Calculated values of maximum zone-centre phonon frequency without LO shift and volume per atom are given for 13 crystals that contain titanium. All calculations were carried out in UPET 0.3.1 at the PET-OMat-S level.

```
crystal     structure  max. phonon at Γ, no LO shift (cm⁻¹)  volume per atom (Å³)
HfTiW2O10        Pmm2                                 940.0                12.922
ScTi2BiO6      P4/mmm                                 742.0                11.944
TiSiC2            R3m                                 732.7                11.933
Y3TiN4           Cmmm                                 605.8                13.257
HfTiN          Pmn2_1                                 564.4                14.011
Ti2SiC         Pmc2_1                                 509.4                12.020
ZrTiSi2        Pmc2_1                                 415.6                16.453
Ti2W2Si3Ge         Pm                                 407.9                15.323
Hf2TiTaSi4       Pmmm                                 363.2                16.522
TiAl6Ni          C2/m                                 351.8                15.038
TiNbCoRu         P4mm                                 295.5                14.692
TiNb2Cu6Pt       P4mm                                 247.8                13.991
SrTiMnSe4        Imma                                 233.2                26.408
```

The maximum zone-centre phonon frequencies without LO shift roughly run against the volumes per atom, with the lower maximum zone-centre phonon frequencies without LO shift found mostly among the crystals of larger volume per atom. Compare ZrTiSi2 and TiNb2Cu6Pt: the volume per atom is larger for ZrTiSi2 (16.453 Å³ against 13.991 Å³), whereas the maximum zone-centre phonon frequency without LO shift of ZrTiSi2 is higher (415.6 cm⁻¹ against 247.8 cm⁻¹). This does not follow the tendency.

The smallest volume per atom was calculated for TiSiC2, 11.933 Å³, whereas SrTiMnSe4 reaches the largest volume per atom in the set, 26.408 Å³. The volume per atom hardly distinguishes HfTiN from TiNb2Cu6Pt, at 14.011 Å³ and 13.991 Å³, whereas their maximum zone-centre phonon frequencies without LO shift differ markedly, 564.4 cm⁻¹ against 247.8 cm⁻¹.